Crystals of space group Pa-3, Debye temperature and lattice parameter a from calculation

Table contents: Debye temperature and lattice parameter a of 12 crystals of space group Pa-3, from LDA calculations performed with SIESTA.

```
crystal,elastic Debye temperature (K),a (Å)
GeO2,792.0,4.70
RuO2,734.0,4.79
RuS2,630.5,5.57
WS2,354.7,5.81
TiS2,406.4,5.89
RuSe2,446.8,5.94
HfS2,303.4,6.17
TiSe2,302.4,6.23
HfSe2,244.7,6.47
PdTe2,225.9,6.58
PtTe2,206.0,6.60
ZrTe2,194.5,7.03
```

The data show a general trend of Debye temperature falling with increasing lattice parameter a. Compared with WS2, RuSe2 has a larger lattice parameter a (5.94 Å against 5.81 Å), while its Debye temperature is higher (446.8 K against 354.7 K). The Debye temperature decreases steadily in the series RuO2 734.0 K, RuS2 630.5 K, RuSe2 446.8 K. The Debye temperature ranges from 194.5 K for ZrTe2 to 792.0 K for GeO2.